Calculated values of band gap and effective electron mass are tabulated for 7 crystals of space group C2. The method is r2SCAN and the program VASP. Before these calculations, the structures were relaxed with PBE.

| crystal | band gap (eV) | electron mass (mₑ) |
|---|---|---|
| YInSi2O7 | 4.09 | 0.473 |
| ScInSi2O7 | 4.09 | 0.534 |
| CdSi2SnO7 | 3.19 | 0.369 |
| BiSbS3 | 1.53 | 0.602 |
| BiSbSe3 | 0.97 | 0.321 |
| MgHg3Ge2Se8 | 0.83 | 0.112 |
| BiSbTe3 | 0.52 | 0.326 |

The largest effective electron mass belongs to BiSbS3 (0.602 mₑ) and the smallest to MgHg3Ge2Se8 (0.112 mₑ). There is a general tendency for the effective electron mass to increase with the band gap. YInSi2O7 and BiSbS3 go against this: YInSi2O7 has the larger band gap (4.09 eV against 1.53 eV), yet its effective electron mass is smaller (0.473 mₑ against 0.602 mₑ).